My calculations with r2SCAN in the unnamed plane-wave code gave the gap between filled and empty levels, distance to the site's neighbours and change in volume per atom of the 8 point defects in crystals that contain oxygen shown in the table.

| crystal | crystal structure | defect | gap between filled and empty levels (eV) | mean distance to neighbours (Å) | change in volume (%) |
|---|---|---|---|---|---|
| PbO2 | Pa-3 | 6.25% Ge | 0.000 | 1.9424 | -2.479 |
| LiNbO3 | R3c | B-doped, cell of 40 atoms | 0.000 | 2.1581 | -1.466 |
| SnO2 | P4_2/mnm | Ir-doped, cell of 24 atoms | 0.443 | 2.0155 | -1.262 |
| CaV2O5 | Pmmn | Cr-doped, cell of 32 atoms | 0.240 | 1.6858 | -0.119 |
| YTaO4 | C2/c | Nb-doped, cell of 24 atoms | 4.254 | 1.8935 | 0.071 |
| TiNiO3 | R-3 | 25% Cu | 0.000 | 2.0834 | 0.277 |
| ZrO2 | rutile | Cl-doped, cell of 24 atoms | 0.000 | 2.5444 | 3.874 |
| Mg3Zn2O5 | I4/mmm | 25% In | 0.000 | 2.3911 | 9.841 |

The gap between filled and empty levels and the distance to the site's neighbours mostly move in opposite directions: when the gap between filled and empty levels is larger, the distance to the site's neighbours is usually smaller. I noticed at least one case that does not fit. With 0.443 eV, the gap between filled and empty levels of Ir-doped SnO2 is larger than the 0.000 eV of PbO2 with 6.25% Ge, but the distance to the site's neighbours of Ir-doped SnO2 is larger, at 2.0155 Å against 1.9424 Å.